## Band gaps for a set of crystals of space group Pm that contain nitrogen

We calculated the band gaps of 14 crystals of space group Pm that contain nitrogen. The method was PBE, and the program was SIESTA. The structures used here come from an earlier relaxation with PBEsol. The mean atomic mass comes from the formula alone, not from the calculations.

```
crystal     mean atomic mass (u)  band gap (eV)
Ta3Nb5N8                   69.96           0.00
Ga2In2SbN3                 66.61           0.00
AlGa3As3N                  59.37           0.00
AlGa3As2N2                 51.75           0.00
HfSiGeN4                   47.89           2.21
Al2Ga4P3N3                 38.98           0.00
Zr2SiN4                    38.08           1.94
ZrSiGeN4                   35.42           2.07
ZrHfSi4N8                  35.29           2.24
Al4Ga3InN8                 34.00           2.36
HfSi4CN8                   29.64           1.67
Si3Ge3N8                   29.59           3.24
TiSiGeN4                   29.23           1.87
SiC2N4                     15.45           2.47
```

The table shows a trend. When the band gap is larger, the mean atomic mass is mostly lower. HfSi4CN8 and HfSiGeN4 are a counterexample. With 2.21 eV against 1.67 eV, HfSiGeN4 has the larger band gap. But its mean atomic mass is higher: 47.89 u, against 29.64 u for HfSi4CN8. Of the crystals here, 8 contain silicon. For them the mean band gap is 2.21 eV, against 0.39 eV for the others.